The table below lists the outward shift of the neighbours and maximum shift of a host atom of 19 point defects in crystals that contain sulfur, which I calculated with SevenNet-l3i5+D3(BJ) in SevenNet 0.13.0.

| crystal | crystal structure | defect | mean outward shift of neighbours (Å) | max. shift of a host atom (Å) |
|---|---|---|---|---|
| ZrHf2S6 | R-3 | Zr-on-Hf antisite, cell of 36 atoms | 0.02 | 0.03 |
| ZrHfSe3S | P3m1 | Se-on-S antisite, cell of 24 atoms | 0.03 | 0.05 |
| Mo2SeS3 | P3m1 | S vacancy (site 3 of 3), cell of 23 atoms | 0.08 | 0.08 |
| Cd6Se5S | R3 | S-on-Se antisite (site 2 of 3), cell of 24 atoms | -0.09 | 0.09 |
| W2Mo2Se7S | P3m1 | Mo vacancy (next to 3 S and 3 Se), cell of 35 atoms | -0.06 | 0.10 |
| ZrSnS4 | P-3m1 | S-on-Sn antisite, cell of 24 atoms | -0.11 | 0.11 |
| Cd4Hg2Se3S3 | P3m1 | Se-on-S antisite (next to 1 Cd and 3 Hg), cell of 36 atoms | 0.09 | 0.12 |
| TiSnS4 | P-3m1 | S-on-Sn antisite, −1.2% biaxial strain in the (0001) plane, cell of 24 atoms | -0.13 | 0.13 |
| InS | R3m | S vacancy (site 1 of 2), cell of 27 atoms | -0.10 | 0.15 |
| AlGaS3 | C2/m | Ga-on-Al antisite, cell of 30 atoms | 0.04 | 0.21 |
| BiSb3Te3S3 | Cm | Bi-on-Te antisite (5-fold site), cell of 30 atoms | -0.04 | 0.24 |
| GaInSeS | – | S vacancy, sheet, cell of 35 atoms | -0.20 | 0.24 |
| Zn2CdS3 | R3 | Cd vacancy (site 1 of 2), cell of 23 atoms | -0.24 | 0.26 |
| HfS2 | CdI2 type | S vacancy, cell of 26 atoms | 0.29 | 0.29 |
| ZrS2 | CdI2 type | S vacancy, cell of 26 atoms | 0.31 | 0.31 |
| Bi4Te3S3 | R3m | Bi vacancy (site 3 of 4), cell of 29 atoms | 0.28 | 0.42 |
| Al2CS | Cm | Al vacancy (4-fold site), −1.6% biaxial strain in the (11-20) plane, cell of 31 atoms | 0.46 | 0.46 |
| Sn4SeS7 | Cm | S vacancy (site 3 of 7), cell of 23 atoms | -0.03 | 0.62 |
| Sn3SeS5 | P3m1 | Sn vacancy (site 1 of 3), cell of 35 atoms | -0.28 | 1.05 |

There was no clear trend between the maximum shift of a host atom and the outward shift of the neighbours in this set. Taking only the 4 crystals that contain tin, I got a mean outward shift of the neighbours of -0.14 Å. The others gave a mean of 0.06 Å.